We report the outward shift of the neighbours, density of states near the Fermi level and maximum shift of a host atom of 10 point defects in crystals that contain hafnium. The values were obtained from rVV10 calculations in the unnamed plane-wave code.

| crystal | crystal structure | defect | mean outward shift of neighbours (Å) | DOS within 0.4 eV of the Fermi level (states/eV per atom) | max. shift of a host atom (Å) |
|---|---|---|---|---|---|
| Zr2HfNbTe8 | C2/m | Te vacancy (site 2 of 4), cell of 23 atoms | 0.41 | 0.49 | 0.57 |
| Hf3TaSe6S2 | P2/m | Se vacancy (next to 1 Hf and 2 Ta), cell of 35 atoms | 0.42 | 0.28 | 0.49 |
| ZrHfTe2Se2 | P2/m | Zr vacancy, cell of 23 atoms | 0.05 | 0.38 | 0.41 |
| Hf5Te3Se7 | P3m1 | Te vacancy (site 3 of 3), cell of 44 atoms | 0.29 | 0.32 | 0.34 |
| Hf4TiSe10 | P-3m1 | Se vacancy (site 1 of 5), cell of 44 atoms | 0.31 | 0.35 | 0.33 |
| Hf3TaTeSe7 | P3m1 | Se vacancy (site 5 of 7), cell of 35 atoms | 0.30 | 0.43 | 0.33 |
| HfPtTe2Se2 | P3m1 | Pt vacancy, cell of 23 atoms | -0.16 | 0.48 | 0.33 |
| Hf2Te3S | C2/m | Hf vacancy (8-fold site), cell of 35 atoms | 0.26 | 0.32 | 0.29 |
| HfWSe2S2 | P3m1 | Se vacancy (next to 3 W), cell of 23 atoms | -0.04 | 0.29 | 0.17 |
| Hf2TaSnS8 | P3m1 | S vacancy (site 7 of 8), cell of 47 atoms | 0.02 | 0.32 | 0.05 |

The largest maximum shift of a host atom in the table belongs to the Te vacancy in Zr2HfNbTe8, at 0.57 Å, and the smallest maximum shift of a host atom to the S vacancy in Hf2TaSnS8, at 0.05 Å. There is a tendency for the maximum shift of a host atom to be larger where the outward shift of the neighbours is larger. The Se vacancy in Hf4TiSe10 and the Zr vacancy in ZrHfTe2Se2 run against this tendency. The Se vacancy in Hf4TiSe10 has the larger outward shift of the neighbours of the two (0.31 Å against 0.05 Å), yet its maximum shift of a host atom is smaller (0.33 Å against 0.41 Å). The 4 crystals that contain sulfur have a mean maximum shift of a host atom of 0.25 Å, compared with 0.39 Å for the others.